This table lists the mean nearest-neighbour distances of 13 crystals of three elements, as calculated with LDA in VASP. No calculation is involved in the mean atomic mass, which is taken from the formula.

```json
[
  {"crystal": "Li2CuO2", "structure": "C2/c", "mean nearest-neighbour distance (Å)": 1.87, "mean atomic mass (u)": 21.88},
  {"crystal": "Sc4AlN5", "structure": "R-3m", "mean nearest-neighbour distance (Å)": 2.17, "mean atomic mass (u)": 27.68},
  {"crystal": "TiGeO4", "structure": "P2_1", "mean nearest-neighbour distance (Å)": 1.75, "mean atomic mass (u)": 30.75},
  {"crystal": "CaClF", "structure": "P4/nmm", "mean nearest-neighbour distance (Å)": 2.49, "mean atomic mass (u)": 31.51},
  {"crystal": "NaAgO", "structure": "P4/nmm", "mean nearest-neighbour distance (Å)": 2.31, "mean atomic mass (u)": 48.95},
  {"crystal": "LaYO3", "structure": "P-6m2", "mean nearest-neighbour distance (Å)": 2.30, "mean atomic mass (u)": 55.16},
  {"crystal": "CeSO", "structure": "half-Heusler", "mean nearest-neighbour distance (Å)": 2.59, "mean atomic mass (u)": 62.73},
  {"crystal": "Sn4SeS7", "structure": "R3m", "mean nearest-neighbour distance (Å)": 2.57, "mean atomic mass (u)": 64.85},
  {"crystal": "Ni2PdSn", "structure": "Heusler", "mean nearest-neighbour distance (Å)": 2.58, "mean atomic mass (u)": 85.63},
  {"crystal": "LaInCu2", "structure": "Heusler", "mean nearest-neighbour distance (Å)": 2.90, "mean atomic mass (u)": 95.21},
  {"crystal": "Nb3Al2W3", "structure": "Pmm2", "mean nearest-neighbour distance (Å)": 2.57, "mean atomic mass (u)": 110.53},
  {"crystal": "In5Sb4As", "structure": "R3m", "mean nearest-neighbour distance (Å)": 2.74, "mean atomic mass (u)": 113.61},
  {"crystal": "TmAgGe", "structure": "P-62m", "mean nearest-neighbour distance (Å)": 2.75, "mean atomic mass (u)": 116.48}
]
```

The largest mean nearest-neighbour distance in the table belongs to LaInCu2 (2.90 Å), the smallest to TiGeO4 (1.75 Å). Crystals with a higher mean atomic mass mostly have a larger mean nearest-neighbour distance as well. Compared with CeSO, Nb3Al2W3 has the higher mean atomic mass (110.53 u against 62.73 u), yet its mean nearest-neighbour distance, at 2.57 Å against 2.59 Å, is smaller.